**Computed band gap, ionisation energy and electron affinity in films that contain cadmium**

Calculations with HSE06@PBE, performed in GPAW, provide the band gap, ionisation energy and electron affinity of the 9 films that contain cadmium gathered in the following table. Structural relaxation had been carried out beforehand with PBEsol, and these structures were used without change.

```
crystal            crystal structure                     film  band gap (eV)  ionisation energy (eV)  electron affinity (eV)
ZnCdHgTe3(100)                  Imm2                    9.0 Å          1.823                     5.5                   3.643
ZnCdTe2(11-20)                   R3m                    6.6 Å          2.249                     5.7                   3.420
Na2CdSnTe4(100)                I-42m                   12.3 Å          1.382                     5.8                   4.467
ZnCdSe2(11-20)                   R3m                   10.3 Å          2.339                     6.2                   3.909
MgCdTe2(11-20)                  P3m1                    4.6 Å          3.334                     6.3                   2.920
MgCd2HgSe4(010)                   Cm                    4.3 Å          2.703                     6.3                   3.628
CdS(110)                           –   10 Å, S at the surface          2.493                     6.6                   4.111
Mg4CdO5(10-10)                     –  14 Å, Cd at the surface          2.887                     6.6                   3.750
Zn2Cd2SeS3(11-20)                  –   8 Å, Se at the surface          3.127                     6.7                   3.603
```

A larger band gap generally goes along with a higher ionisation energy in this set. An example of an exception is provided by MgCdTe2(11-20) and CdS(110). The band gap is larger for MgCdTe2(11-20) (3.334 eV) than for CdS(110) (2.493 eV), but the ionisation energy is lower for MgCdTe2(11-20), at 6.3 eV against 6.6 eV. In terms of ionisation energy, the table spans from ZnCdHgTe3(100), at 5.5 eV, up to Zn2Cd2SeS3(11-20), at 6.7 eV.